**A table of defect formation energy and maximum shift of a host atom for point defects in crystals that contain yttrium**

For 12 point defects in crystals that contain yttrium, the defect formation energy and maximum shift of a host atom given below were calculated with PET-OMAD-S in UPET.

```
crystal,crystal structure,defect,defect formation energy (eV),max. shift of a host atom (Å)
Y2Sc3N5,R-3m,"Sc vacancy (site 2 of 2), cell of 39 atoms",9.8,0.14
LaYSb2Te2,P4mm,"Sb vacancy, cell of 23 atoms",0.9,0.10
Y8SbAs3Te4,R-3m,"Y vacancy (next to 3 As and 3 Te), cell of 31 atoms",2.7,0.12
YPbPS,P4/mmm,"S-on-P antisite, cell of 32 atoms",-1.0,0.09
Y2Sc2Si3,P-6m2,"Si interstitial, cell of 29 atoms",-1.6,1.64
YZrCl2,–,"Y-on-Zr antisite, sheet, cell of 36 atoms",-0.4,0.20
Y5Ge3,P6_3/mcm,"Xe interstitial, cell of 33 atoms",3.7,0.32
YAgAu4,F-43m,"Ag vacancy, cell of 23 atoms",0.9,0.00
YIn3,Cu3Au type,"Y-on-In antisite, cell of 32 atoms",2.2,0.13
Y2Pt2SiTe,R3m,"Y vacancy (10-fold site), cell of 23 atoms",3.7,0.93
YInN2,P4/mmm,"Y interstitial, cell of 33 atoms",2.1,2.83
YSc5N6,P-3m1,"Sc vacancy (site 2 of 3), cell of 35 atoms",9.7,0.16
```

At the top of the defect formation energy scale stands the Sc vacancy in Y2Sc3N5 with 9.8 eV, at the bottom the Si interstitial in Y2Sc2Si3 with -1.6 eV. The maximum shift of a host atom and the defect formation energy show no clear relation in this table. The 3 crystals that contain nitrogen have a mean defect formation energy of 7.2 eV, the others one of 1.2 eV. The defects are neutral, and their energies refer to atoms exchanged with the pure elements.